I calculated the band gaps of 8 crystals of space group P1 with HSE06 in VASP. The results are in the table. The crystal structures had been relaxed with r2SCAN+rVV10 before these calculations. The mean atomic mass in the table is not a calculated result. It follows from the formula.

\begin{tabular}{lrr}
\hline
crystal & mean atomic mass (u) & band gap (eV) \\
\hline
Sn8Se5S3 & 90.0 & 1.12 \\
Sn8Se7S & 95.9 & 1.00 \\
Sn4SeS3 & 81.2 & 1.28 \\
SnSb2TeSe3 & 103.8 & 0.27 \\
Ge4Sn4SeS7 & 66.8 & 1.46 \\
Sn3Sb6Te7Se5 & 113.1 & 0.48 \\
SnPb2O4 & 85.3 & 2.85 \\
Ge4Sn4Se7S & 84.4 & 1.30 \\
\hline
\end{tabular}

Of the crystals in the table, SnPb2O4 has the largest band gap, 2.85 eV, and SnSb2TeSe3 the smallest band gap, 0.27 eV. The mean atomic mass and the band gap mostly run opposite: where the mean atomic mass is higher, the band gap tends to be smaller. An exception is SnPb2O4: its mean atomic mass is higher than that of Sn4SeS3 (85.3 u against 81.2 u), yet its band gap is larger (2.85 eV against 1.28 eV).